This entry records calculated density of states near the Fermi level and outward shift of the neighbours for 18 point defects in crystals that contain selenium. All values were obtained with r2SCAN as implemented in the unnamed plane-wave code.

```
crystal       crystal structure                                                            defect  DOS within 0.4 eV of the Fermi level (states/eV per atom)  mean outward shift of neighbours (Å)
TaWSe4                        –        Se vacancy (next to 1 Ta and 2 W), sheet, cell of 35 atoms                                                      0.382                                -0.165
Y4TeSe2                    R-3m                                      Se vacancy, cell of 27 atoms                                                      0.646                                -0.126
TaMo3Se8                      –                 Se vacancy (site 4 of 4), sheet, cell of 35 atoms                                                      0.358                                -0.077
CuGeAsSe                    R3m                               Cu-on-As antisite, cell of 28 atoms                                                      0.237                                -0.027
Cu6SeS5                    P3m1                        Cu vacancy (site 6 of 6), cell of 35 atoms                                                      0.378                                -0.021
In5CuSe8                  F-43m       Cu-on-Se antisite (next to 1 Cu and 3 In), cell of 28 atoms                                                      0.187                                 0.021
Sc5As4Se                   I4/m              Sc vacancy (next to 5 As and 1 Se), cell of 29 atoms                                                      0.133                                 0.023
Ge2TeSe2S                     –  S-on-Ge antisite (next to 2 S and 4 Se), sheet, cell of 36 atoms                                                      0.271                                 0.047
Cd3Te2Se                     C2                                      Se vacancy, cell of 23 atoms                                                      0.009                                 0.050
Sn4TeSe2S5                   Cm                         S vacancy (site 4 of 4), cell of 23 atoms                                                      0.104                                 0.072
CuRh2Se4                 spinel                                      Se vacancy, cell of 27 atoms                                                      0.414                                 0.172
PtTeSe                     P3m1                               Se-on-Pt antisite, cell of 27 atoms                                                      0.277                                 0.174
LiAlNi4Se8                F-43m                               Se-on-Ni antisite, cell of 28 atoms                                                      0.631                                 0.191
Mg4P2Se                  P4/mmm                                       P vacancy, cell of 27 atoms                                                      0.197                                 0.231
Sr2Fe2Se2OF2             I4/mmm                                      Sr vacancy, cell of 35 atoms                                                      0.228                                 0.231
Cu3SbSe4                 Pmn2_1                        Se vacancy (site 2 of 3), cell of 31 atoms                                                      0.315                                 0.341
TaNb3Se8                   P2/m                        Se vacancy (site 2 of 4), cell of 23 atoms                                                      0.566                                 0.347
AgSe                zinc blende                               Ag-on-Se antisite, cell of 32 atoms                                                      0.726                                 0.353
```

No clear relation between the outward shift of the neighbours and the density of states near the Fermi level is apparent in this table.